## Minimum direct gap, volume per atom and density in a set of crystals of space group P4/mmm

For 9 crystals of space group P4/mmm the calculated minimum direct gap, volume per atom and density are given below. The calculations used PBE+U and were run in SIESTA 5.4.2. The mean atomic mass is fixed by the formula and is not an output of the calculations.

| crystal | minimum direct gap (eV) | mean atomic mass (u) | volume per atom (Å³) | density (g/cm³) |
|---|---|---|---|---|
| Cs2BaV4O12 | 2.86 | 42 | 20.354 | 3.430 |
| Cs2SrV4O12 | 2.74 | 39 | 19.251 | 3.401 |
| Cs2CaV4O12 | 2.62 | 37 | 18.332 | 3.345 |
| Sr3HfTi2O9 | 2.57 | 45 | 13.066 | 5.770 |
| SrCaTi2O6 | 2.52 | 32 | 12.174 | 4.357 |
| Ti2Ge3SnO9 | 2.02 | 38 | 12.479 | 5.112 |
| Sr3Ti2PbO9 | 0.99 | 47 | 13.629 | 5.765 |
| Cs2CuBiF6 | 0.49 | 65 | 21.159 | 5.119 |
| Cs2CuSbF6 | 0.33 | 57 | 20.568 | 4.562 |

The volume per atom is largest for Cs2CuBiF6, with 21.159 Å³, and smallest for SrCaTi2O6, with 12.174 Å³. There is a tendency for mean atomic mass and volume per atom to go up together, with some exceptions. For Sr3HfTi2O9 and Cs2SrV4O12 the order is different: Sr3HfTi2O9 has the higher mean atomic mass (45 u versus 39 u), while its volume per atom (13.066 Å³) is smaller than that of Cs2SrV4O12 (19.251 Å³). Sr3Ti2PbO9 and Cs2BaV4O12 form another exception: Sr3Ti2PbO9 has the higher mean atomic mass (47 u against 42 u), yet its volume per atom, 13.629 Å³, is smaller than the 20.354 Å³ of Cs2BaV4O12. Down the group the volume per atom increases step by step: Cs2CaV4O12 18.332 Å³, Cs2SrV4O12 19.251 Å³, Cs2BaV4O12 20.354 Å³.